### Minimum direct gap and mean nearest-neighbour distance for films that contain boron

This table collects 9 films that contain boron together with their minimum direct gap and mean nearest-neighbour distance. The values come from calculations with PBEsol, run in Quantum ESPRESSO 7.5.

```
crystal,crystal structure,film,minimum direct gap (eV),mean nearest-neighbour distance (Å)
B4PN3(010),Cm,6.8 Å,2.5,1.5642
AlBN2(010),Cm,8.1 Å,2.1,1.5659
Al2B3N5(100),C2,9.4 Å,3.6,1.5688
AlGaB2N4(11-20),P3m1,4.3 Å,1.6,1.5793
Al3Ga2B5N10(11-20),–,"7 Å, Ga at the surface",2.1,1.5934
Al2B2PN3(010),Cm,6.7 Å,1.7,1.5992
AlBPN(010),Cm,7.7 Å,0.5,1.7373
BP(110),–,"10 Å, P at the surface",1.4,1.9236
Al2B3As5(11-20),R3m,3.6 Å,1.5,2.0682
```

Of all the crystals in the table, Al2B3As5(11-20) has the largest mean nearest-neighbour distance, 2.0682 Å, and B4PN3(010) has the smallest, 1.5642 Å. There is a tendency here: a larger mean nearest-neighbour distance usually goes along with a smaller minimum direct gap.

Here is one case that does not fit: the mean nearest-neighbour distance is 2.0682 Å for Al2B3As5(11-20) and 1.7373 Å for AlBPN(010), while the minimum direct gap is 1.5 eV for Al2B3As5(11-20) and 0.5 eV for AlBPN(010), so Al2B3As5(11-20) has the larger minimum direct gap of the two. The mean nearest-neighbour distance is almost equal for Al2B3N5(100) (1.5688 Å) and AlGaB2N4(11-20) (1.5793 Å). Their minimum direct gap, however, differs clearly, with 3.6 eV for Al2B3N5(100) and 1.6 eV for AlGaB2N4(11-20).